This record gives calculated elastic constant C44, volume per atom and maximum zone-centre phonon frequency without LO shift for 15 crystals of space group R-3c. The calculations were run in SevenNet with SevenNet-0.

```
crystal   C44 (GPa)  volume per atom (Å³)  max. phonon at Γ, no LO shift (cm⁻¹)
LiNbO3         77.2                 11.15                                   830
MgTiO3         87.2                 10.52                                   748
TiZnO3         79.6                 10.59                                   720
Ca4HfO6        41.6                 14.01                                   663
AlInO3         71.2                 10.33                                   654
Ga2O3          61.2                 10.05                                   650
Rb3CuO2         3.1                 24.44                                   643
LuYO3          41.6                 14.13                                   626
ScInO3         52.1                 12.77                                   599
Ni3B           44.8                  9.98                                   598
LiBiO3         59.0                 12.69                                   573
Y2O3           62.3                 14.95                                   557
Tl2O3          26.4                 15.07                                   492
Ni2O3          22.9                  9.54                                   356
NiAu2Sn3       12.4                 21.67                                   166
```

The highest maximum zone-centre phonon frequency without LO shift in the table belonged to LiNbO3, at 830 cm⁻¹, and the lowest to NiAu2Sn3, at 166 cm⁻¹. In most cases, the crystals with the higher elastic constant C44 also showed the higher maximum zone-centre phonon frequency without LO shift.

The trend did not hold for Y2O3 compared with Ca4HfO6. Although Y2O3 had the higher elastic constant C44 (62.3 GPa versus 41.6 GPa), its maximum zone-centre phonon frequency without LO shift (557 cm⁻¹) was lower than that of Ca4HfO6 (663 cm⁻¹). The tendency also failed for LiBiO3 compared with Rb3CuO2. The elastic constant C44 was higher for LiBiO3, at 59.0 GPa against 3.1 GPa for Rb3CuO2, and yet the maximum zone-centre phonon frequency without LO shift of LiBiO3, at 573 cm⁻¹, was lower than the 643 cm⁻¹ of Rb3CuO2. The mean maximum zone-centre phonon frequency without LO shift was 373 cm⁻¹ among the 3 crystals that contain nickel and 646 cm⁻¹ among the rest.